## Computed mean nearest-neighbour distance, density, minimum optical phonon frequency and formation energy of crystals that contain arsenic

All values in the table come from PBEsol calculations in GPAW 26.7.0, and they cover the mean nearest-neighbour distance, density, minimum optical phonon frequency and formation energy of 14 crystals that contain arsenic.

<table>
<tr><th>crystal</th><th>structure</th><th>mean nearest-neighbour distance (Å)</th><th>density (g/cm³)</th><th>min. optical phonon at Γ (cm⁻¹)</th><th>formation energy (eV/atom)</th></tr>
<tr><td>TaNbAs2</td><td>Imm2</td><td>2.599</td><td>10.28</td><td>133.88</td><td>-0.681</td></tr>
<tr><td>AuSiAs</td><td>half-Heusler</td><td>2.670</td><td>8.50</td><td>143.35</td><td>0.203</td></tr>
<tr><td>Mo2AsP</td><td>Pmn2_1</td><td>2.469</td><td>8.22</td><td>139.76</td><td>-0.484</td></tr>
<tr><td>AuAsPI</td><td>Pmm2</td><td>2.556</td><td>7.76</td><td>24.73</td><td>0.261</td></tr>
<tr><td>BaInAuAs2</td><td>P3m1</td><td>2.771</td><td>7.34</td><td>38.83</td><td>-0.563</td></tr>
<tr><td>TlBAsP</td><td>R3m</td><td>2.149</td><td>6.77</td><td>46.44</td><td>0.335</td></tr>
<tr><td>AlGaIn2As4</td><td>Pmm2</td><td>2.513</td><td>5.12</td><td>51.90</td><td>-0.271</td></tr>
<tr><td>AlGa4As5</td><td>Cm</td><td>2.462</td><td>4.91</td><td>66.64</td><td>-0.332</td></tr>
<tr><td>LiZnAs</td><td>half-Heusler</td><td>2.551</td><td>4.78</td><td>182.88</td><td>-0.492</td></tr>
<tr><td>Al2GaSb2As</td><td>Imm2</td><td>2.532</td><td>4.55</td><td>61.75</td><td>-0.189</td></tr>
<tr><td>CaCdAsI</td><td>P-6m2</td><td>2.897</td><td>4.39</td><td>-61.81</td><td>-0.621</td></tr>
<tr><td>Al4As3P</td><td>Pmm2</td><td>2.419</td><td>3.38</td><td>83.95</td><td>-0.465</td></tr>
<tr><td>LiMgAs</td><td>half-Heusler</td><td>2.669</td><td>3.01</td><td>247.94</td><td>-0.732</td></tr>
<tr><td>Al6AsP5</td><td>P3m1</td><td>2.376</td><td>2.59</td><td>54.91</td><td>-0.549</td></tr>
</table>

In terms of minimum optical phonon frequency, the range runs from -61.81 cm⁻¹ for CaCdAsI up to 247.94 cm⁻¹ for LiMgAs. For these crystals, the minimum optical phonon frequency does not follow the formation energy in any obvious way. If a phonon frequency in the table is negative, read it as imaginary. That means the structure isn't stable in the form shown. Calculations of this kind don't show whether all of these crystals can actually be made, and some of them exist only on paper.